Here are 8 crystals of three elements with their longitudinal speed of sound, transverse speed of sound and elastic constant C12. These values come from EAM calculations run in LAMMPS.

\begin{tabular}{lrrr}
\hline
crystal & longitudinal speed of sound (km/s) & transverse speed of sound (km/s) & C12 (GPa) \\
\hline
CoCu2Pt (R3m) & 4.0 & 1.87 & 117.75 \\
Ti2Cu2Ag (R3m) & 4.5 & 2.15 & 79.45 \\
Fe2NiCu (P3m1) & 4.7 & 2.18 & 139.07 \\
Ti2CuAg (P3m1) & 4.7 & 2.24 & 93.14 \\
Fe2CoNi (P4mm) & 4.9 & 2.35 & 39.24 \\
FeCoPd (P3m1) & 4.9 & 2.34 & 130.47 \\
FeCo2Pd (P4mm) & 5.0 & 2.33 & 114.63 \\
FeCo4Ni4 (I4/mmm) & 5.5 & 2.79 & 70.03 \\
\hline
\end{tabular}

In this set, FeCo4Ni4 has the highest longitudinal speed of sound, 5.5 km/s, and CoCu2Pt the lowest, 4.0 km/s. Looking down the columns, crystals with a higher transverse speed of sound usually also show a higher longitudinal speed of sound. Fe2CoNi and FeCo2Pd go against the trend. The transverse speed of sound is higher for Fe2CoNi (2.35 km/s versus 2.33 km/s), but the longitudinal speed of sound of Fe2CoNi (4.9 km/s) is lower than that of FeCo2Pd (5.0 km/s). Splitting the table helps here: 4 crystals contain copper, with a mean longitudinal speed of sound of 4.5 km/s, while the others average 5.1 km/s.